**Table of mean nearest-neighbour distance, shear modulus, heat capacity at 300 K and longitudinal speed of sound: crystals that contain niobium**

For 12 crystals that contain niobium, mean nearest-neighbour distance, shear modulus, heat capacity at 300 K and longitudinal speed of sound were calculated with PET-OMAD-S, using UPET 0.3.1. The table gives the results.

```
crystal                mean nearest-neighbour distance (Å)  shear modulus (GPa)  isobaric heat capacity at 300 K (J/(K·mol of atoms))  longitudinal speed of sound (km/s)
HfNb3B8 (P6/mmm)                                     2.003                192.4                                                 16.67                                7.93
NbN (WC type)                                        2.217                187.1                                                 18.95                                8.10
Ta2NbB6 (R-3m)                                       1.996                186.4                                                 16.94                                6.96
TaNbC2 (P-3m1)                                       2.251                163.2                                                 19.23                                6.81
TaNbC2 (R-3m)                                        2.217                143.6                                                 18.91                                6.54
NbC (WC type)                                        2.257                111.3                                                 19.73                                7.30
NbP (I4_1md)                                         2.519                 93.2                                                 21.85                                6.75
Nb3Rh (Pm-3n)                                        2.631                 73.0                                                 24.26                                5.43
TaNbRu2Sb2 (P-4m2)                                   2.651                 59.9                                                 23.71                                4.98
NbFeBi (half-Heusler)                                2.601                 58.4                                                 23.66                                4.63
NbAl (Cmmm)                                          2.814                 57.7                                                 22.79                                6.03
NbV3Fe4Sb4 (P-43m)                                   2.492                 43.6                                                 23.03                                5.14
```

- 24.26 J/(K·mol of atoms) for Nb3Rh is the highest heat capacity at 300 K listed. The lowest is 16.67 J/(K·mol of atoms), for HfNb3B8.
- As a rule, where the heat capacity at 300 K is higher, the mean nearest-neighbour distance is larger too.
- The tendency does not always hold. For Nb3Rh, the heat capacity at 300 K is higher than for NbAl (24.26 J/(K·mol of atoms) against 22.79 J/(K·mol of atoms)), and still its mean nearest-neighbour distance is smaller (2.631 Å against 2.814 Å).